## Exercise: comparing band gaps across crystals that contain tellurium

Here we look at 11 crystals that contain tellurium. Their band gaps were calculated with PBE0, using VASP 6.6.1, and are collected in the table. The structures were not relaxed with the same method: that step was done earlier with LDA. The mean atomic mass is taken from the formula, not computed in the calculations.

```
crystal	mean atomic mass (u)	band gap (eV)
Mg3TeS2 (P3m1)	44.11	2.9
Na2Mg3Te4 (P-43m)	69.92	3.8
Na2Ca3Te4 (P-43m)	75.18	4.5
MgTe (zinc blende)	75.95	4.1
Cd3TeS2 (P3m1)	88.16	1.5
ZnCdTe2 (P-4m2)	108.25	2.6
GaInAg2Te4 (Fmm2)	113.84	1.3
HgZnTe2 (R3m)	130.29	1.5
Bi2Sb2Te5S (P1)	133.15	1.1
Bi2Sb2Te5Se (P1)	137.85	1.0
HgTe (wurtzite)	164.09	0.6
```

The largest band gap in the table is that of Na2Ca3Te4, at 4.5 eV. At the other end stands HgTe, with 0.6 eV. Here the band gap and the mean atomic mass tend to move in opposite directions. A case that runs against it is Na2Ca3Te4, whose band gap of 4.5 eV exceeds the 2.9 eV of Mg3TeS2, while its mean atomic mass of 75.18 u is higher than the value for Mg3TeS2, 44.11 u. Splitting the table helps: the 3 crystals that contain magnesium average 3.6 eV in band gap, while the others average 1.8 eV.